# Calculated densities of states near the Fermi level of crystals of space group I4/m

The table below gives the densities of states near the Fermi level of 8 crystals of space group I4/m, as calculated with PBE in CP2K. The calculations were done on structures that had previously been relaxed with PBEsol. The mean atomic mass is listed for reference. It follows from the formula and is not a result of the calculations.

| crystal | mean atomic mass (u) | DOS within 0.2 eV of the Fermi level (states/eV per atom) |
|---|---|---|
| Sr2TiMoO6 | 41.51 | 0.31 |
| Al4Rh | 42.17 | 0.35 |
| Nb5CN4 | 53.26 | 0.39 |
| La2ScRuO6 | 51.98 | 0.41 |
| Al4Co | 33.37 | 0.46 |
| Mo5As4 | 86.60 | 0.46 |
| Nb5Te4 | 108.33 | 0.59 |
| Mg2CdWTe6 | 111.05 | 0.69 |

Of all crystals listed, Mg2CdWTe6 has the highest density of states near the Fermi level, at 0.69 states/eV per atom, and Sr2TiMoO6 the lowest, at 0.31 states/eV per atom. A tendency can be seen for the mean atomic mass to be higher where the density of states near the Fermi level is higher. An exception is seen with Al4Co and Nb5CN4: Al4Co has the higher density of states near the Fermi level (0.46 states/eV per atom against 0.39 states/eV per atom), yet its mean atomic mass (33.37 u) is lower than that of Nb5CN4 (53.26 u).